**Crystals of two elements and their calculated volume per atom and density**

For 12 crystals of two elements we calculated the volume per atom and density with PW91, using VASP, and the results are collected in the table below. The mean atomic mass listed in the table is taken from the formula rather than from the calculations.

```
crystal	volume per atom (Å³)	density (g/cm³)	mean atomic mass (u)
SiGe (P3m1)	21.883	3.8	50.4
GaF3 (R-3c)	12.461	4.2	31.7
NiSi2 (fluorite)	13.513	4.7	38.3
BeTe (zinc blende)	22.793	5.0	68.3
ZnO (zinc blende)	12.342	5.5	40.7
V3Si (Pm-3n)	13.017	5.8	45.2
HfS2 (fluorite)	20.073	6.7	80.9
NbCu (NiAs type)	16.787	7.7	78.2
TiMo5 (P4/mmm)	15.838	9.2	87.9
PbBi (P4/mmm)	32.229	10.7	208.1
Ag2Pt (antifluorite)	20.606	11.0	136.9
Au5Sn (R32)	19.010	16.1	183.9
```

Of all the crystals listed, PbBi has the largest volume per atom (32.229 Å³) and ZnO the smallest (12.342 Å³). The mean atomic mass tends to follow the volume per atom, being higher for most crystals whose volume per atom is larger. SiGe and TiMo5 go against this tendency: with a volume per atom of 21.883 Å³, SiGe exceeds TiMo5 (15.838 Å³) in this respect, yet its mean atomic mass, 50.4 u, is lower than that of TiMo5, 87.9 u. BeTe likewise breaks the pattern when set beside Au5Sn. With 22.793 Å³, its volume per atom is larger than the 19.010 Å³ of Au5Sn, but its mean atomic mass (68.3 u) is lower than that of Au5Sn (183.9 u).